# Computed maximum gap near the Fermi level and maximum atomic spin moment of point defects in crystals that contain silicon

The table lists the maximum gap near the Fermi level and maximum atomic spin moment of 17 point defects in crystals that contain silicon, calculated with r2SCAN in the unnamed plane-wave code. Before these calculations, PBE relaxes the crystal structures.

| crystal | crystal structure | defect | max. gap near the Fermi level (eV) | max. spin moment of an atom (μB) |
|---|---|---|---|---|
| Si3N4 | P31c | S-doped, cell of 28 atoms | 2.45 | 0.1 |
| SiC | P6_3mc | C vacancy (site 2 of 2), cell of 71 atoms | 1.20 | 0.1 |
| Si9Ge3N16 | P1 | N vacancy (site 3 of 16), cell of 27 atoms | 1.46 | 0.1 |
| LuScSi2O7 | C2 | Cd-doped, cell of 44 atoms | 4.91 | 0.1 |
| TiSiO4 | P2 | Al-doped, cell of 36 atoms | 4.07 | 0.1 |
| Si3Ge3N8 | Cc | Sb-doped, cell of 28 atoms | 1.28 | 0.1 |
| MgZnSi2N4 | P2_1 | Si-on-N antisite (site 2 of 4), cell of 32 atoms | 2.09 | 0.2 |
| Cs3La3Si2I4 | Cc | Ba-doped, cell of 24 atoms | 0.58 | 0.2 |
| Si5GeN8 | Pm | N interstitial, cell of 43 atoms | 1.62 | 0.2 |
| WSiO4 | I-4m2 | Sb-doped, cell of 24 atoms | 1.17 | 0.3 |
| Mg2SiO4 | spinel | Ag-doped, cell of 56 atoms | 3.83 | 0.4 |
| SiGeO4 | P2_1/c | Ge vacancy, cell of 35 atoms | 3.12 | 0.5 |
| Mg2SiGeO6 | R3 | Ge vacancy, cell of 39 atoms | 3.77 | 0.5 |
| TiSi2O6 | C2 | N-doped, cell of 36 atoms | 2.41 | 0.5 |
| ZnAl6SiN8 | Pm | Al vacancy (site 1 of 4), cell of 31 atoms | 2.67 | 0.6 |
| ZrHfSiGeO8 | I-4 | V-doped, cell of 48 atoms | 1.32 | 1.0 |
| ZrHfSi2O8 | Pm | Si vacancy (site 2 of 2), cell of 23 atoms | 3.15 | 1.2 |

Of all entries, Cd-doped LuScSi2O7 reaches the largest maximum gap near the Fermi level (4.91 eV), while Ba-doped Cs3La3Si2I4 stays at the smallest (0.58 eV). The maximum gap near the Fermi level and the maximum atomic spin moment show no clear relation in this table. The Ge vacancy in SiGeO4 and the Si vacancy in ZrHfSi2O8 have nearly the same maximum gap near the Fermi level (3.12 eV and 3.15 eV) but clearly different maximum atomic spin moments (0.5 μB and 1.2 μB). We split the table: the 9 crystals that contain oxygen average 3.08 eV in maximum gap near the Fermi level, the others 1.67 eV.